Crystals that contain oxygen: calculated refractive index, mean nearest-neighbour distance and band gap

I ran PBEsol calculations in VASP 6.6.1 for 6 crystals that contain oxygen and collected their refractive index, mean nearest-neighbour distance and band gap in the table below. Unlike the calculated columns, the mean atomic mass needs nothing beyond the formula.

| crystal | mean atomic mass (u) | long-wavelength refractive index | mean nearest-neighbour distance (Å) | band gap (eV) |
|---|---|---|---|---|
| Na6BrClO2 (Fm-3m) | 28.53 | 1.8 | 2.4452 | 2.0 |
| MgAl4PbO8 (F-43m) | 33.39 | 2.0 | 1.9709 | 2.0 |
| KCu3O2 (R-3m) | 43.62 | 2.3 | 1.9467 | 1.3 |
| Ga2O3 (R3m) | 37.49 | 2.1 | 1.9462 | 1.9 |
| AlGa3O6 (Pm) | 33.21 | 2.0 | 1.9152 | 2.3 |
| HfTi2SiO8 (Pmm2) | 35.86 | 2.3 | 1.8773 | 1.6 |

No crystal in the table exceeds AlGa3O6 in band gap (2.3 eV), and none falls below KCu3O2 (1.3 eV). Crystals with a larger band gap tend to have a lower refractive index, though not in every case. One exception is AlGa3O6: its band gap is larger than that of Na6BrClO2 (2.3 eV against 2.0 eV), yet its refractive index is higher (2.0 against 1.8).